**Calculated formation energy and density of crystals that contain titanium**

Using VASP 6.6.1 and PW91, we calculated the formation energy and density for 11 crystals that contain titanium, and the table shows the results. The mean atomic mass is not a calculated result. It follows directly from each crystal's formula.

| crystal | structure | formation energy (eV/atom) | density (g/cm³) | mean atomic mass (u) |
|---|---|---|---|---|
| TiSnPb2O6 | Pmm2 | −1.9186 | 8.2 | 67.7 |
| SrTiSnPbO6 | Pmmm | −2.3227 | 7.0 | 55.7 |
| Ti3TaW4 | Cmmm | −0.0020 | 13.3 | 132.5 |
| TiAl | Pnma | −0.3851 | 3.8 | 37.4 |
| ZrTiMo4N6 | P-3m1 | −0.7827 | 8.1 | 50.6 |
| TiAl6W | Cmmm | −0.3044 | 5.3 | 49.2 |
| TiC | rock salt | −0.9136 | 4.9 | 29.9 |
| HfTiO4 | P2_12_12 | −3.3557 | 7.0 | 48.4 |
| Ti3Nb3Al2C4 | P-3m1 | −0.7590 | 5.5 | 43.7 |
| ZrTiPb2O6 | P4mm | −2.4948 | 7.6 | 64.9 |
| TiNiGe | half-Heusler | −0.6965 | 6.5 | 59.7 |

There is a clear tendency here for a higher mean atomic mass to come with a higher density. The trend does not hold for TiNiGe and ZrTiMo4N6. With 59.7 u against 50.6 u, TiNiGe is the one whose mean atomic mass is higher, but its density is lower (6.5 g/cm³ against 8.1 g/cm³). The heavier atoms of TiNiGe would, on their own, make it denser than ZrTiMo4N6. What turns this around is the volume per atom, 15.19 Å³ for TiNiGe and 10.39 Å³ for ZrTiMo4N6. Density is mean atomic mass divided by that volume, so TiNiGe ends up the less dense of the two.